For 12 point defects in crystals that contain nitrogen, the maximum shift of a host atom and maximum gap near the Fermi level were calculated in VASP 6.6.1 at the PBE level and are listed below.

\begin{tabular}{lrrrr}
\hline
crystal & crystal structure & defect & max. shift of a host atom (Å) & max. gap near the Fermi level (eV) \\
\hline
ScGaN2 & R-3m & N vacancy, +1\% biaxial strain in the (0001) plane, cell of 27 atoms & 0.066 & 0.89 \\
Si2GeN4 & R3m & Si-on-Ge antisite (6-fold site), cell of 28 atoms & 0.071 & 2.88 \\
Y2ScAlN4 & R-3m & N vacancy (next to 3 Sc and 3 Y), cell of 31 atoms & 0.076 & 0.38 \\
Si3N4 & P6\_3/m & N vacancy (site 1 of 2), cell of 41 atoms & 0.080 & 2.35 \\
Sc3AlN4 & C2/m & Al-on-Sc antisite (site 1 of 2), cell of 32 atoms & 0.081 & 0.49 \\
Sc3InN4 & Pm-3m & N vacancy (next to 6 Sc), cell of 31 atoms & 0.084 & 0.23 \\
Ge3Sn3N8 & R3 & Ge-on-Sn antisite, cell of 28 atoms & 0.193 & 0.35 \\
Al2GaInN4 & P-42m & N-on-Al antisite, cell of 32 atoms & 0.378 & 0.56 \\
BN & wurtzite & H interstitial, +2.4\% biaxial strain in the (0001) plane, cell of 49 atoms & 0.430 & 2.78 \\
GaN & wurtzite & H interstitial, cell of 37 atoms & 0.544 & 1.67 \\
ZnSiN2 & R3m & N interstitial, cell of 29 atoms & 0.759 & 1.24 \\
AlBN2 & Cm & B interstitial, cell of 33 atoms & 1.288 & 1.49 \\
\hline
\end{tabular}

Maximum shift of a host atom and maximum gap near the Fermi level do not appear to be related in any clear way here. Mean maximum shift of a host atom: 0.077 Å for the 4 crystals that contain scandium, 0.468 Å for all others. The N vacancy in Si3N4 and the Al-on-Sc antisite in Sc3AlN4 have nearly the same maximum shift of a host atom (0.080 Å and 0.081 Å) but clearly different maximum gaps near the Fermi level (2.35 eV and 0.49 eV).